### Distance to the site's neighbours and change in volume per atom across point defects in crystals that contain oxygen

Below, 10 point defects in crystals that contain oxygen are compared by their distance to the site's neighbours and change in volume per atom. Every entry is a calculated result, obtained with PET-OMat-S+D3(BJ) in UPET.

```
crystal    crystal structure                      defect  mean distance to neighbours (Å)  change in volume (%)
Bi2SeO2               I4/mmm  Sb-doped, cell of 25 atoms                           3.5618                 1.901
BaO                NiAs type  As-doped, cell of 48 atoms                           3.0544                 3.081
BaSrTi2O6                 Cm  Ca-doped, cell of 40 atoms                           2.8064                -1.274
SrTiO3                I4/mcm                    4.17% Br                           2.4343                 5.615
LiTa2AgO6                 R3  Mo-doped, cell of 40 atoms                           1.9902                -0.286
TaSbO5                    Pm  Ti-doped, cell of 28 atoms                           1.9891                -0.491
LiTaO3                   R3c                    12.5% Ga                           1.9883                 0.066
LaAlO3                  R-3c  Ga-doped, cell of 40 atoms                           1.9684                 1.197
ZnAl2O4               spinel                      25% Ga                           1.9613                 1.085
Li3CrO4               Pmn2_1                     6.25% F                           1.9294                 0.408
```

The distance to the site's neighbours and the change in volume per atom appear to vary independently of each other within this set. The mean change in volume per atom is -0.237 % for the 3 crystals that contain tantalum. It is 1.716 % for all other crystals in the table. The change in volume per atom ranges from -1.274 % for Ca-doped BaSrTi2O6 to 5.615 % for SrTiO3 with 4.17% Br.